**A survey of density and volume per atom in crystals of two elements**

Here we compare 8 crystals of two elements in terms of their density and volume per atom. The values were computed with PBE+D3, using JDFTx. It should be kept in mind that the mean atomic mass follows from the formula alone and is not a computed result.

```
crystal  structure  density (g/cm³)  mean atomic mass (u)  volume per atom (Å³)
HfO2      fluorite             10.8                 70.16                  10.8
HfC      rock salt             12.8                 95.25                  12.4
PtS2     CdI2 type              8.3                 86.40                  17.2
SnO         P4/nmm              6.2                 67.35                  18.1
MnSe     rock salt              5.9                 66.95                  19.0
CaSi2         R-3m              2.4                 32.08                  22.0
SnAs     rock salt              6.7                 96.82                  24.0
CsI      CsCl type              4.3                129.91                  50.6
```

As a rule, crystals with a larger volume per atom tend to have a lower density, though the tendency is not strict. One exception is SnAs: its volume per atom of 24.0 Å³ is larger than that of MnSe (19.0 Å³), but its density, 6.7 g/cm³, is higher than the 5.9 g/cm³ of MnSe.

Why is SnAs denser than MnSe when its volume per atom is larger? Its atoms are heavier on average, 96.82 u against 66.95 u, and since density is mass over volume, that settles it. The density is highest for HfC (12.8 g/cm³) and lowest for CaSi2 (2.4 g/cm³).